### Crystals that contain iridium: density, volume per atom, maximum zone-centre phonon frequency without LO shift and minimum optical phonon frequency

Listed here are 8 crystals that contain iridium with their density, volume per atom, maximum zone-centre phonon frequency without LO shift and minimum optical phonon frequency, calculated at the PBE level using VASP.

| crystal | structure | density (g/cm³) | volume per atom (Å³) | max. phonon at Γ, no LO shift (cm⁻¹) | min. optical phonon at Γ (cm⁻¹) |
|---|---|---|---|---|---|
| AgIrRu2 | Pmmm | 13.965 | 14.93 | 198.6 | 107.9 |
| Ir3Si | Cu3Au type | 17.864 | 14.05 | 202.4 | 55.1 |
| Ga2Ir | P4/mmm | 10.250 | 17.91 | 232.2 | 95.4 |
| TiZnIr2 | Heusler | 14.370 | 14.38 | 237.7 | 160.9 |
| IrSi | P2_13 | 13.485 | 13.56 | 341.6 | 111.7 |
| Ir3RuO8 | R-3 | 11.249 | 9.91 | 668.1 | 182.9 |
| ZnIr2B2 | I4/mmm | 13.774 | 11.37 | 714.3 | 130.2 |
| IrO2 | rutile | 11.336 | 10.95 | 719.5 | 174.7 |

As a tendency, the volume per atom and the maximum zone-centre phonon frequency without LO shift run in opposite directions: the crystals whose volume per atom is larger mostly have a maximum zone-centre phonon frequency without LO shift that is lower. Compared with AgIrRu2, Ga2Ir has a larger volume per atom, 17.91 Å³ against 14.93 Å³. Its maximum zone-centre phonon frequency without LO shift, however, is higher: 232.2 cm⁻¹ for Ga2Ir and 198.6 cm⁻¹ for AgIrRu2. At 17.91 Å³, the volume per atom of Ga2Ir is the largest in the set. The smallest volume per atom belongs to Ir3RuO8, with 9.91 Å³.

Volumes calculated with PBE tend to be slightly larger than measured ones, so the densities come out slightly too low.